For 11 crystals of three elements, the density and volume per atom were calculated with PBE, using the unnamed code, and are given below. Unlike the other columns, the mean atomic mass followed directly from the chemical formula.

| crystal | density (g/cm³) | mean atomic mass (u) | volume per atom (Å³) |
|---|---|---|---|
| Al3CoRu2 (P-3m1) | 7.3 | 57 | 13.0 |
| Ga4As3N (P4/mmm) | 5.9 | 65 | 18.2 |
| KHf3O2 (P-3m1) | 9.5 | 101 | 17.8 |
| MgZn2S3 (P31m) | 3.3 | 42 | 21.1 |
| SrInCl3 (R-3c) | 2.9 | 62 | 35.8 |
| Sc2GaP3 (P6/mmm) | 2.5 | 42 | 28.4 |
| MnSnS4 (F-43m) | 4.3 | 50 | 19.3 |
| NaInSe (P-6m2) | 2.8 | 72 | 42.7 |
| HfGa2As2 (P6/mmm) | 5.5 | 94 | 28.4 |
| CdCu3O4 (P-43m) | 4.7 | 46 | 16.3 |
| CaInH3 (P6_3/mmc) | 3.7 | 32 | 14.1 |

Where the density was higher, the volume per atom was usually smaller. The tendency did not hold for Ga4As3N and CaInH3. Ga4As3N had a density of 5.9 g/cm³ and a volume per atom of 18.2 Å³, while CaInH3 had 3.7 g/cm³ and 14.1 Å³, so the higher density came with the larger volume per atom. For Ga4As3N the mean atomic mass was 65 u, and for CaInH3 it was 32 u. This difference made Ga4As3N the denser of the two, even though its volume per atom was larger. Another exception concerned HfGa2As2 and MnSnS4. Although HfGa2As2 had the higher density, at 5.5 g/cm³ against 4.3 g/cm³, its volume per atom was larger, at 28.4 Å³ against 19.3 Å³ for MnSnS4. Although HfGa2As2 had the larger volume per atom, it was the denser of the two, because its atoms were heavier on average (94 u against 50 u for MnSnS4). Averaged over the 3 crystals that contain indium, the volume per atom was 30.9 Å³. For the rest it was 20.3 Å³.